# Net spin moment per atom, mean nearest-neighbour distance and density of crystals that contain oxygen

The rows hold 19 crystals that contain oxygen. Their net spin moment per atom, mean nearest-neighbour distance and density are calculated values, obtained with PBE+U in SIESTA 5.4.2. Mean atomic mass comes from the formula alone, not from the calculations.

```
crystal              net moment per atom (μB)  mean atomic mass (u)  mean nearest-neighbour distance (Å)  density (g/cm³)
MnFeS2O8 (C2/m)                          0.75                  25.2                                1.608             3.49
Mn2P2O7 (C2/m)                           0.91                  25.8                                1.667             3.59
CuSeO4 (Cmcm)                            0.17                  34.4                                1.768             4.53
CuPb2H4Cl2O4 (P4mm)                      0.08                  47.5                                1.527             5.21
NiCO3 (R-3c)                             0.40                  23.7                                1.464             4.22
TaVO4 (P-4m2)                            0.33                  49.3                                2.011             7.97
CsVMo2O8 (P-3m1)                         0.17                  42.0                                1.917             3.67
FeSO4 (Cmcm)                             0.67                  25.3                                1.603             3.58
NiO (R-3m)                               0.00                  37.3                                2.116             6.54
CaCoSi2O6 (C2/c)                         0.30                  25.1                                1.752             3.68
MnCoO3 (R-3)                             0.00                  32.4                                1.949             5.35
MnFeS2O8 (Amm2)                          0.75                  25.2                                1.608             3.49
V2Mn2O7 (C2/m)                           0.91                  29.4                                1.812             3.65
K2NiO2 (I4/mmm)                          0.40                  33.8                                2.136             2.74
CuPb2H4Br2O4 (P4mm)                      0.08                  54.3                                1.555             5.53
Ca2ZnCoSi4O12 (C2)                       0.15                  25.4                                1.753             3.70
MnNiO3 (R-3)                             0.20                  32.3                                1.935             5.43
MnSO4 (Cmcm)                             0.83                  25.2                                1.614             3.40
BaSrVSnO6 (P3m1)                         0.10                  49.1                                2.145             5.25
```

The density of CaCoSi2O6 is 3.68 g/cm³, that of V2Mn2O7 is 3.65 g/cm³, nearly the same. The net spin moment per atom is 0.30 μB for CaCoSi2O6 but 0.91 μB for V2Mn2O7. Crystals with a higher density tend to have a smaller net spin moment per atom. Compare TaVO4 with CuPb2H4Cl2O4. The density is 7.97 g/cm³ for TaVO4 and 5.21 g/cm³ for CuPb2H4Cl2O4. The net spin moment per atom is 0.33 μB and 0.08 μB. So TaVO4 has the higher density and yet the larger net spin moment per atom. V2Mn2O7 and K2NiO2 likewise go against the tendency. With 3.65 g/cm³, V2Mn2O7 has the higher density of the two. K2NiO2 has 2.74 g/cm³. Yet the net spin moment per atom of V2Mn2O7, 0.91 μB, is larger than that of K2NiO2, 0.40 μB. The mean net spin moment per atom is 0.75 μB for the 4 crystals that contain sulfur, and 0.28 μB for the rest.